### Summary: density and mean nearest-neighbour distance of crystals of space group Cm

Using MACE 0.3.16 with MACE-MPA-0, I calculated the density and mean nearest-neighbour distance of 11 crystals of space group Cm, and these are the values. Unlike the other columns, the mean atomic mass follows directly from the formula.

| crystal | mean atomic mass (u) | density (g/cm³) | mean nearest-neighbour distance (Å) |
|---|---|---|---|
| Si5Ge2 | 40.8 | 3.202 | 2.3763 |
| MgSnBi2O6 | 65.7 | 7.599 | 2.0489 |
| Ge2Sb2Te5 | 114.1 | 5.834 | 2.8483 |
| Mg2TiSn3O10 | 38.3 | 4.885 | 1.9968 |
| Mg3ZnTe4 | 81.1 | 4.026 | 2.7607 |
| HfTiV2Si8 | 46.1 | 5.430 | 2.4707 |
| Cu2AuSn3 | 113.4 | 8.980 | 2.6481 |
| Al4Ga2Sb3As3 | 69.8 | 4.385 | 2.5275 |
| NbW2Si5Ge | 74.8 | 8.821 | 2.6295 |
| Mg3ZnO4 | 25.3 | 3.687 | 2.0159 |
| MnZnTe2 | 93.9 | 4.965 | 2.7165 |

The largest mean nearest-neighbour distance I found is that of Ge2Sb2Te5 (2.8483 Å). The smallest mean nearest-neighbour distance is that of Mg2TiSn3O10 (1.9968 Å). Most crystals with a larger mean nearest-neighbour distance also have a higher mean atomic mass.

An exception to this tendency: Mg3ZnTe4 has a mean nearest-neighbour distance of 2.7607 Å, above the 2.6481 Å of Cu2AuSn3, but its mean atomic mass (81.1 u) is lower than that of Cu2AuSn3 (113.4 u). MgSnBi2O6 and Mg3ZnO4 are almost equal in mean nearest-neighbour distance, at 2.0489 Å and 2.0159 Å. Their mean atomic masses, 65.7 u and 25.3 u, are clearly apart.

I cannot tell from calculations of this kind whether all of these crystals can be made, and some exist only on paper.